**Calculated minimum direct gap and mean nearest-neighbour distance for crystals that contain oxygen**

The table lists minimum direct gap and mean nearest-neighbour distance for 12 crystals that contain oxygen. All values were calculated with PBEsol+D3(BJ) in VASP.

```
crystal       structure  minimum direct gap (eV)  mean nearest-neighbour distance (Å)
BeO         zinc blende                    7.595                               1.6376
BeO            P4_2/mnm                    7.242                               1.6089
CO2                Pnma                    6.579                               1.1732
MgO           rock salt                    4.922                               2.0856
Mg3ZnSi2O8         R-3m                    3.765                               1.7760
GeO2                R32                    3.042                               1.7678
Ge2N2O             Imm2                    3.003                               1.8122
SiGeO4           I4_1md                    2.967                               1.7883
SrSnO3             Pnma                    2.224                               2.1425
SnO2                R32                    2.172                               1.9431
LaBi2ClO4        P4/mmm                    1.365                               2.3979
ZnSnO3              R3c                    1.286                               2.0005
```

For BeO (zinc blende), the minimum direct gap is 7.595 eV. No other crystal in the table reaches this value. At the other end, ZnSnO3 has the smallest minimum direct gap, 1.286 eV. As a rule, the minimum direct gap is smaller in crystals whose mean nearest-neighbour distance is larger. Compare MgO with SiGeO4. The mean nearest-neighbour distance is 2.0856 Å for MgO and 1.7883 Å for SiGeO4, so it is larger for MgO. The minimum direct gap is 4.922 eV for MgO and 2.967 eV for SiGeO4, which is larger for MgO. The mean minimum direct gap is 1.894 eV for the 3 crystals that contain tin and 4.498 eV for all others.